Band gap, density, lattice parameter b and effective electron mass for crystals of space group P2_1/m that contain nitrogen

VASP 6.6.1 was used with PBE to calculate the band gap, density, lattice parameter b and effective electron mass of the 8 crystals of space group P2_1/m that contain nitrogen tabulated below.

| crystal | band gap (eV) | density (g/cm³) | b (Å) | electron mass (mₑ) |
|---|---|---|---|---|
| BaTeCNCl | 2.7 | 3.81 | 4.6567 | 1.643 |
| BaCSNCl | 4.1 | 3.16 | 4.6468 | 1.306 |
| BaCNClO | 5.4 | 3.57 | 4.5179 | 0.796 |
| HfSiGeN4 | 2.2 | 6.00 | 3.1380 | 0.454 |
| KH2N | 2.1 | 1.64 | 3.8175 | 0.453 |
| Hf2GeN4 | 1.5 | 7.71 | 3.3855 | 0.423 |
| SiGeSnN4 | 1.5 | 4.90 | 3.1453 | 0.266 |
| ScGaInN3 | 1.4 | 6.55 | 3.2028 | 0.169 |

Crystals with a larger effective electron mass generally also have a larger lattice parameter b, although the pattern is not without exceptions. One counter-example is HfSiGeN4, whose effective electron mass of 0.454 mₑ is larger than the 0.423 mₑ of Hf2GeN4. Even so, its lattice parameter b is smaller, at 3.1380 Å compared with 3.3855 Å. BaTeCNCl has the largest lattice parameter b of all entries, at 4.6567 Å. At the other end is HfSiGeN4, with 3.1380 Å. Band gaps calculated with PBE are usually smaller than measured ones.